Below are calculated values of the static permittivity, electronic permittivity, mean nearest-neighbour distance and density for 6 crystals that contain sodium. The method is r2SCAN+D3(BJ), and the program is the unnamed code.

| crystal | static relative permittivity | electronic relative permittivity | mean nearest-neighbour distance (Å) | density (g/cm³) |
|---|---|---|---|---|
| Na2C2SN2O (Pm) | 7 | 2.48 | 1.536 | 1.8 |
| Na7LiSe4 (P-43m) | 7 | 3.58 | 2.848 | 2.7 |
| NaNbO3 (R-3) | 14 | 3.77 | 1.977 | 4.3 |
| Na3Li5Se4 (P-43m) | 8 | 3.80 | 2.681 | 2.8 |
| BaNaAgSnSe4 (C2) | 12 | 5.99 | 2.701 | 5.1 |
| NaTaO2 (P6_3/mmc) | 10 | 6.97 | 2.181 | 9.2 |

Crystals with a higher density mostly have a higher static permittivity as well. There are exceptions. Compare NaTaO2 with NaNbO3. The density is higher for NaTaO2 (9.2 g/cm³) than for NaNbO3 (4.3 g/cm³). Still, the static permittivity of NaTaO2 is lower, at 10 against 14.